Calculated outward shift of the neighbours, defect formation energy and maximum shift of a host atom for nickel vacancies in crystals that contain platinum

Below are the outward shift of the neighbours, defect formation energy and maximum shift of a host atom of 9 nickel vacancies in crystals that contain platinum. None of these values is measured: each was calculated with MACE-MPA-0, using MACE.

\begin{tabular}{lrrrrr}
\hline
crystal & crystal structure & defect & mean outward shift of neighbours (Å) & defect formation energy (eV) & max. shift of a host atom (Å) \\
\hline
SrGa2NiPt & P4/nmm & Ni vacancy, cell of 29 atoms & -0.05 & 0.5 & 0.122 \\
NiCuPt & half-Heusler & Ni vacancy, cell of 23 atoms & -0.16 & 0.6 & 0.164 \\
Fe2Co2NiPt & P4mm & Ni vacancy, cell of 23 atoms & -0.04 & 1.0 & 0.083 \\
Al4NiPt3 & R3 & Ni vacancy, −0.5\% biaxial strain in the (0001) plane, cell of 31 atoms & 0.00 & 1.1 & 0.040 \\
Ni3Pd2PtSi3 & Amm2 & Ni vacancy (site 1 of 2), cell of 35 atoms & -0.01 & 1.2 & 0.083 \\
Al3NiPtRh & P4mm & Ni vacancy, cell of 23 atoms & -0.05 & 1.2 & 0.086 \\
Ni3Pt & Cu3Au type & Ni vacancy, cell of 31 atoms & -0.02 & 1.3 & 0.057 \\
NiPtSi2 & P4mm & Ni vacancy, cell of 31 atoms & -0.02 & 1.5 & 0.166 \\
CoNiPtSi6 & P3m1 & Ni vacancy, cell of 35 atoms & -0.14 & 2.4 & 0.283 \\
\hline
\end{tabular}

As the maximum shift of a host atom becomes larger, the outward shift of the neighbours mostly becomes smaller, with some exceptions. The trend does not hold everywhere. Compare the Ni vacancy in NiPtSi2 and the Ni vacancy in Al3NiPtRh, with a maximum shift of a host atom of 0.166 Å and 0.086 Å respectively. Although the Ni vacancy in NiPtSi2 has the larger maximum shift of a host atom, its outward shift of the neighbours of −0.02 Å is larger than the −0.05 Å found for the Ni vacancy in Al3NiPtRh.

Although the maximum shift of a host atom of the Ni vacancy in NiCuPt (0.164 Å) is almost equal to that of the Ni vacancy in NiPtSi2 (0.166 Å), their outward shifts of the neighbours differ clearly, at −0.16 Å and −0.02 Å. For the 3 crystals that contain silicon, the mean maximum shift of a host atom comes to 0.177 Å. For all other crystals it is 0.092 Å. The maximum shift of a host atom ranges from 0.040 Å for the Ni vacancy in Al4NiPt3 to 0.283 Å for the Ni vacancy in CoNiPtSi6.

All defects are neutral, and their energies refer to atoms exchanged with the pure elements.